For 16 crystals of space group Immm that contain oxygen, band gap and mean nearest-neighbour distance were calculated with LDA using SIESTA. The results are listed below.

| crystal | band gap (eV) | mean nearest-neighbour distance (Å) |
|---|---|---|
| SiGeSn2O8 | 1.226 | 1.86 |
| Na2NiO2 | 0.406 | 2.03 |
| SiGe3O8 | 2.077 | 1.82 |
| TiNb3O8 | 0.000 | 1.99 |
| K2PdO2 | 1.352 | 2.23 |
| AlO | 1.635 | 1.89 |
| HfNb3O8 | 0.000 | 2.02 |
| V2MoSnO8 | 0.000 | 1.94 |
| NbVSn2O8 | 0.000 | 1.98 |
| VSn3O8 | 0.181 | 1.97 |
| Hf3TiO8 | 2.592 | 1.99 |
| Ge3SnO8 | 0.897 | 1.91 |
| MoSn3O8 | 0.000 | 2.01 |
| WSiGe2O8 | 0.000 | 1.85 |
| Zr3TiO8 | 2.500 | 2.00 |
| Ba2PdO3 | 0.000 | 2.22 |

No clear link between band gap and mean nearest-neighbour distance appears in these data. Values of mean nearest-neighbour distance range from 1.82 Å for SiGe3O8 to 2.23 Å for K2PdO2.